For 10 films with (010) faces, the electron affinity, band gap and ionisation energy were calculated with PBEsol+D3(BJ) using SIESTA 5.4.2, and the results are collected in the following table. Before these calculations, the structures were relaxed with a different method, PBEsol.

```
crystal          crystal structure    film  electron affinity (eV)  band gap (eV)  ionisation energy (eV)
Si2N2O(010)                 Cmc2_1   5.5 Å                     3.7           2.67                    6.38
ZnCd3Se4(010)                   Cm   4.2 Å                     3.3           2.57                    5.91
SiGeO4(010)                   Cmmm   9.2 Å                     5.6           1.98                    7.55
In2Ag3BiO6(010)               C2/m  15.3 Å                     3.4           1.57                    4.99
Mg3ZnO4(010)                  C2/m   7.5 Å                     2.9           1.42                    4.33
Cd2SeS(010)                 Pmc2_1  14.6 Å                     4.5           1.22                    5.67
Ga4InSb4P(010)                  Cm   4.3 Å                     3.7           1.19                    4.86
Na3AlGeSe(010)                Ima2   6.9 Å                     1.5           0.72                    2.24
GaIn3N4(010)                    Cm   5.2 Å                     4.6           0.51                    5.15
Al2B2SbAs3(010)                 Cm   7.4 Å                     4.4           0.46                    4.86
```

In these crystals, a larger band gap generally goes along with a higher ionisation energy. Comparing Mg3ZnO4(010) with GaIn3N4(010) shows a departure from the tendency: Mg3ZnO4(010) has the larger band gap (1.42 eV versus 0.51 eV) but the lower ionisation energy (4.33 eV versus 5.15 eV). Likewise, In2Ag3BiO6(010) does not follow the tendency when set beside Cd2SeS(010). Its band gap of 1.57 eV is larger than the 1.22 eV of Cd2SeS(010), while its ionisation energy, at 4.99 eV, is lower than the 5.67 eV of Cd2SeS(010).